For 7 crystals that contain boron, band gaps were computed. The method was PBEsol0, and the program was VASP. The table shows the results. The structures used here come from a relaxation with PBEsol. That step came first. Unlike the other values, the mean atomic mass is fixed by the formula.

```
crystal,structure,mean atomic mass (u),band gap (eV)
AlIn2BP4,Cm,49,1.51
B5SbAs2P2,I-4m2,39,1.66
AlBPN,I2_12_12_1,21,1.97
YScBN3,Imm2,31,2.46
BP,zinc blende,21,2.61
ScGaB2N4,P-42m,24,4.26
AlBN2,P-4m2,16,5.04
```

Where the band gap is larger, the mean atomic mass is mostly lower. ScGaB2N4 does not follow this. Its band gap is larger than that of AlBPN, 4.26 eV against 1.97 eV. Yet its mean atomic mass is higher: 24 u against 21 u.